Here are minimum direct gap and ionisation energy for 15 films with (101) faces. None of these are measured. They were calculated with PBEsol in Quantum ESPRESSO 7.5.

```json
[
  {"crystal": "HfO2(101)", "crystal structure": "P4_2/nmc", "film": "8.8 Å", "minimum direct gap (eV)": 4.49, "ionisation energy (eV)": 6.811},
  {"crystal": "ZrGeO4(101)", "crystal structure": "I4_1/a", "film": "4.4 Å", "minimum direct gap (eV)": 3.42, "ionisation energy (eV)": 7.052},
  {"crystal": "Bi2SeO2(101)", "crystal structure": "I4/mmm", "film": "7.4 Å", "minimum direct gap (eV)": 1.80, "ionisation energy (eV)": 4.769},
  {"crystal": "Sc2BiSeBrO3(101)", "crystal structure": "–", "film": "7 Å, Se at the surface", "minimum direct gap (eV)": 2.92, "ionisation energy (eV)": 6.283},
  {"crystal": "Li4WO4(101)", "crystal structure": "I4/m", "film": "5.8 Å", "minimum direct gap (eV)": 1.38, "ionisation energy (eV)": 3.634},
  {"crystal": "SrCu2S2(101)", "crystal structure": "I4/mmm", "film": "10.7 Å", "minimum direct gap (eV)": 0.68, "ionisation energy (eV)": 4.478},
  {"crystal": "LiMgN(101)", "crystal structure": "P4_2/mmc", "film": "11.5 Å", "minimum direct gap (eV)": 1.26, "ionisation energy (eV)": 3.260},
  {"crystal": "CaWO4(101)", "crystal structure": "I4_1/a", "film": "14.2 Å", "minimum direct gap (eV)": 4.10, "ionisation energy (eV)": 6.166},
  {"crystal": "KInTe2(101)", "crystal structure": "I4/mcm", "film": "11.1 Å", "minimum direct gap (eV)": 1.32, "ionisation energy (eV)": 4.747},
  {"crystal": "Zr4HfO10(101)", "crystal structure": "I4/m", "film": "8.5 Å", "minimum direct gap (eV)": 3.97, "ionisation energy (eV)": 6.370},
  {"crystal": "NaGaTe2(101)", "crystal structure": "I4/mcm", "film": "15.5 Å", "minimum direct gap (eV)": 0.77, "ionisation energy (eV)": 4.867},
  {"crystal": "Cu2HgI4(101)", "crystal structure": "I-42m", "film": "16.2 Å", "minimum direct gap (eV)": 0.86, "ionisation energy (eV)": 5.158},
  {"crystal": "Sc2BiBrO4(101)", "crystal structure": "–", "film": "7 Å, O at the surface", "minimum direct gap (eV)": 3.03, "ionisation energy (eV)": 5.444},
  {"crystal": "BaZn2As2(101)", "crystal structure": "I4/mmm", "film": "11.7 Å", "minimum direct gap (eV)": 0.44, "ionisation energy (eV)": 4.448},
  {"crystal": "Sr3Al2O6(101)", "crystal structure": "I4/mmm", "film": "11.0 Å", "minimum direct gap (eV)": 2.97, "ionisation energy (eV)": 4.501}
]
```

Crystals with a higher ionisation energy mostly have a larger minimum direct gap as well. Compare NaGaTe2(101) with Li4WO4(101). NaGaTe2(101) has the higher ionisation energy: 4.867 eV against 3.634 eV. Its minimum direct gap is smaller, though: 0.77 eV against 1.38 eV.

Cu2HgI4(101) and Sr3Al2O6(101) are another exception. The ionisation energy of Cu2HgI4(101) is higher, 5.158 eV against 4.501 eV. Yet its minimum direct gap is smaller: 0.86 eV against 2.97 eV. The ionisation energy ranges from 3.260 eV for LiMgN(101) to 7.052 eV for ZrGeO4(101).